## Minimum optical phonon frequency, band gap and lattice parameter a in a set of crystals of space group Fm-3m that contain zinc

The table below lists the minimum optical phonon frequency, band gap and lattice parameter a of 6 crystals of space group Fm-3m that contain zinc, all of which were calculated with r2SCAN in the unnamed plane-wave code.

| crystal | min. optical phonon at Γ (cm⁻¹) | band gap (eV) | a (Å) |
|---|---|---|---|
| HfZn3 | 131.62 | 0.000 | 6.3104 |
| Zn6WO8 | 51.68 | 0.000 | 8.6647 |
| MnZn6O8 | 78.10 | 2.051 | 8.4808 |
| Ba2ZnMoO6 | 119.78 | 2.578 | 8.1109 |
| Ba2ZnWO6 | 120.27 | 3.428 | 8.1264 |
| Zn6SnO8 | 61.39 | 1.736 | 8.6113 |

Crystals with a higher minimum optical phonon frequency tend to have a smaller lattice parameter a, although this is a general tendency and not a strict rule. Ba2ZnWO6 does not follow this trend, however: its minimum optical phonon frequency is higher than that of Ba2ZnMoO6 (120.27 cm⁻¹ against 119.78 cm⁻¹), yet its lattice parameter a, 8.1264 Å, is larger than the 8.1109 Å of Ba2ZnMoO6. The lattice parameter a ranges from 6.3104 Å for HfZn3, which has the smallest lattice parameter a, up to 8.6647 Å for Zn6WO8, which has the largest lattice parameter a.